The table gives formation energy, mean nearest-neighbour distance and density for 13 crystals of space group C2/m, calculated with PBE in CP2K 2026.2.

```
crystal,formation energy (eV/atom),mean nearest-neighbour distance (Å),density (g/cm³)
Ir3RuO8,-0.885,1.9696,10.32
Li3AlGa2O6,-2.196,2.0073,4.36
ScInO3,-2.452,2.0716,5.26
Ta2V2CN3,-1.010,2.1042,10.99
Hf4TiO10,-3.369,2.1405,9.70
Sc2Al3InN6,-1.020,2.1554,4.87
Y4AlN5,-1.511,2.3358,5.49
BaCa3O4,-2.747,2.4129,4.14
LuYNi4Si4,-0.824,2.4422,6.83
VW2Si6,-0.334,2.5614,8.08
BaNi2As2,-0.626,2.5801,6.49
Cs2Ni2PdSe4,-0.685,2.6771,5.00
Cu2Pd5,-0.048,2.6795,10.72
```

Formation energy and mean nearest-neighbour distance tend to rise together in this table. Ir3RuO8 and BaCa3O4 go against this tendency. The formation energy of Ir3RuO8 is −0.885 eV/atom and that of BaCa3O4 is −2.747 eV/atom, but the mean nearest-neighbour distance of Ir3RuO8, 1.9696 Å, is smaller than that of BaCa3O4, 2.4129 Å. Mean nearest-neighbour distance values of 2.0073 Å for Li3AlGa2O6 and 2.1405 Å for Hf4TiO10 give another exception: the mean nearest-neighbour distance of Li3AlGa2O6 is smaller, although its formation energy is higher (−2.196 eV/atom against −3.369 eV/atom). Mean nearest-neighbour distance ranges from 1.9696 Å for Ir3RuO8 to 2.6795 Å for Cu2Pd5.

Densities from PBE are usually slightly too low, because its volumes are slightly larger than measured.